## Elastic constant C11, elastic constant C33, bulk modulus and mean nearest-neighbour distance across crystals of four elements

The elastic constant C11, elastic constant C33, bulk modulus and mean nearest-neighbour distance of 13 crystals of four elements were calculated with PBEsol in the unnamed code and are gathered in the table that follows.

| crystal | structure | C11 (GPa) | C33 (GPa) | bulk modulus (GPa) | mean nearest-neighbour distance (Å) |
|---|---|---|---|---|---|
| GaCuHg2Te4 | I-4 | 65 | 62.47 | 48 | 2.62 |
| Al4GeSb2Te | I-42m | 80 | 81.00 | 54 | 2.54 |
| Zn3HgTe2Se2 | P3m1 | 77 | 102.62 | 52 | 2.54 |
| Al4SbAsP2 | R3m | 130 | 142.52 | 72 | 2.42 |
| Ga3CuAs2Se2 | P-4m2 | 122 | 98.96 | 69 | 2.42 |
| ZrAlSiC | P4/mmm | 228 | 178.73 | 125 | 2.40 |
| Ba3In2O5F2 | I4/mmm | 156 | 129.77 | 96 | 2.33 |
| Zr2HfNbN4 | P-6m2 | 523 | 552.43 | 284 | 2.23 |
| TiTaNb2C4 | I-4m2 | 716 | 717.74 | 316 | 2.19 |
| AlGa2In2N5 | I-4m2 | 304 | 230.43 | 167 | 1.98 |
| NbVBC | P3m1 | 440 | 473.26 | 279 | 1.97 |
| LaLuAl2O6 | P-3m1 | 218 | 272.06 | 172 | 1.94 |
| Li2WSiO6 | P4/m | 332 | 487.66 | 188 | 1.91 |

On the whole, the bulk modulus follows the elastic constant C33. Where the elastic constant C33 is higher, the bulk modulus is usually higher too. Not every pair follows it, however. For Zn3HgTe2Se2 the elastic constant C33 is 102.62 GPa and for Al4GeSb2Te it is 81.00 GPa, so Zn3HgTe2Se2 has the higher elastic constant C33, but its bulk modulus of 52 GPa is lower than the 54 GPa found for Al4GeSb2Te. A mean elastic constant C33 of 581.14 GPa is found for the 3 crystals that contain niobium, compared with 178.62 GPa for all other entries.